## Change in volume per atom, distance to the site's neighbours and substitution energy of point defects in crystals that contain germanium from calculation

In a series of VASP 6.6.1 calculations with PBEsol, the change in volume per atom, distance to the site's neighbours and substitution energy were determined for 9 point defects in crystals that contain germanium, and the table summarizes the outcome.

| crystal | crystal structure | defect | change in volume (%) | mean distance to neighbours (Å) | substitution energy (eV) |
|---|---|---|---|---|---|
| Mg2TiGeO6 | R3 | In-doped, cell of 40 atoms | 1.8 | 2.1364 | 6.93 |
| SiGeO4 | I4_1md | In-doped, cell of 36 atoms | 3.5 | 2.0490 | 3.55 |
| GeN2 | Pa-3 | C-doped, cell of 24 atoms | 1.3 | 1.4177 | 1.57 |
| Si9Ge | R3m | Bi-doped, cell of 40 atoms | 1.4 | 2.6224 | 1.57 |
| V3Ge | Pm-3n | Al-doped, cell of 32 atoms | 0.4 | 2.6506 | 1.06 |
| Si2Ge | P3m1 | As-doped, cell of 48 atoms | 0.2 | 2.4680 | 0.42 |
| SiGe3 | P6_3mc | Ga-doped, cell of 32 atoms | -0.1 | 2.4158 | 0.12 |
| YCo2Ge2 | I4/mmm | Ni-doped, cell of 25 atoms | 0.3 | 2.3228 | -0.02 |
| GeSn | zinc blende | Ga-doped, cell of 32 atoms | -1.6 | 2.4800 | -0.02 |

On the whole, the change in volume per atom is larger where the substitution energy is higher, even if not every pair of crystals follows this pattern. An exception to the trend appears when Ga-doped SiGe3 is compared with Ni-doped YCo2Ge2. The substitution energy of Ga-doped SiGe3, 0.12 eV, is higher than that of Ni-doped YCo2Ge2, -0.02 eV, and still its change in volume per atom is smaller, -0.1 % against 0.3 %.

The defects carry no charge, and their energies assume that atoms are exchanged with the pure elements.